The table below lists the density and volume per atom of 16 crystals that contain phosphorus, calculated with SevenNet-0 in SevenNet. Unlike the other columns, the mean atomic mass is taken from the formula rather than calculated.

| crystal | density (g/cm³) | volume per atom (Å³) | mean atomic mass (u) |
|---|---|---|---|
| Mg2PBr (R3m) | 2.41 | 27.4 | 39.9 |
| In7As2P5 (R3m) | 4.82 | 27.3 | 79.2 |
| CdSnP2 (Pmn2_1) | 4.57 | 26.6 | 73.3 |
| Al2BiP (P3m1) | 4.68 | 26.1 | 73.5 |
| AlIn2P3 (P3m1) | 3.96 | 24.4 | 58.3 |
| Al3GaIn6P10 (C2) | 3.98 | 24.0 | 57.5 |
| Al3GaAs3P (Cm) | 3.69 | 22.8 | 50.8 |
| CsMn2P2 (I4/mmm) | 4.65 | 21.8 | 60.9 |
| GaIn2BP4 (Pm) | 4.41 | 20.4 | 54.3 |
| CaCuP (P6_3/mmc) | 4.01 | 18.6 | 44.9 |
| AlP (rock salt) | 2.97 | 16.2 | 29.0 |
| Ir2P (antifluorite) | 15.75 | 14.6 | 138.5 |
| TaPO (P2_1/c) | 8.71 | 14.5 | 76.0 |
| Sr5SbP2O12 (P2/m) | 5.31 | 12.7 | 40.7 |
| Mn2CoNiP2 (P2_1/m) | 7.09 | 11.3 | 48.2 |
| CrPO4 (Cmcm) | 3.75 | 10.8 | 24.5 |

By and large, density increases along with mean atomic mass across these crystals. Against the tendency, AlIn2P3 shows a higher mean atomic mass than Sr5SbP2O12 (58.3 u vs. 40.7 u), while its density is lower (3.96 g/cm³ vs. 5.31 g/cm³). Volume per atom explains the result: 24.4 Å³ for AlIn2P3 against 12.7 Å³ for Sr5SbP2O12. This more than offsets the heavier atoms of AlIn2P3 and makes it the less dense crystal. Likewise, CdSnP2 shows a higher mean atomic mass than Mn2CoNiP2 (73.3 u vs. 48.2 u), while its density is lower (4.57 g/cm³ vs. 7.09 g/cm³). Compared with Mn2CoNiP2, CdSnP2 has heavier atoms, yet it is less dense. The larger volume per atom, 26.6 Å³ against 11.3 Å³, accounts for this. Density ranges from 2.41 g/cm³ for Mg2PBr up to 15.75 g/cm³ for Ir2P.